For 9 point defects in crystals that contain gallium, the table gives the maximum atomic spin moment and maximum gap near the Fermi level as obtained from PBE calculations carried out with VASP.

| crystal | crystal structure | defect | max. spin moment of an atom (μB) | max. gap near the Fermi level (eV) |
|---|---|---|---|---|
| GaS | – | Ga-on-S antisite, sheet, cell of 36 atoms | 0.17 | 0.88 |
| Ga2CdTe4 | I-4 | Te-on-Ga antisite (site 2 of 2), cell of 35 atoms | 0.20 | 0.50 |
| ScGaIn2O6 | R3 | Sc vacancy, cell of 39 atoms | 0.43 | 1.69 |
| Ga2O3 | C2/m | Ga vacancy (4-fold site), cell of 29 atoms | 0.63 | 1.75 |
| GaSe | – | 12.5% As, sheet | 0.18 | 1.15 |
| Al3Ga2InN6 | P1 | Ga vacancy (site 2 of 2), cell of 35 atoms | 0.45 | 1.53 |
| Li2AlGaTe4 | I-4 | 25% Br | 0.24 | 0.77 |
| GaTe | – | Te-on-Ga antisite (site 3 of 3), sheet, cell of 36 atoms | 0.20 | 0.34 |
| GaAlN2 | Cm | Ga interstitial, cell of 49 atoms | 0.21 | 1.22 |

Of the crystals listed, the Ga vacancy in Ga2O3 has the largest maximum atomic spin moment, 0.63 μB, and the Ga-on-S antisite in GaS the smallest, 0.17 μB. On the whole, the maximum atomic spin moment is larger where the maximum gap near the Fermi level is larger. The Ga-on-S antisite in GaS and the Te-on-Ga antisite in GaTe go against this trend. The Ga-on-S antisite in GaS has the larger maximum gap near the Fermi level of the two (0.88 eV against 0.34 eV), yet its maximum atomic spin moment, 0.17 μB, is smaller than that of the Te-on-Ga antisite in GaTe, 0.20 μB.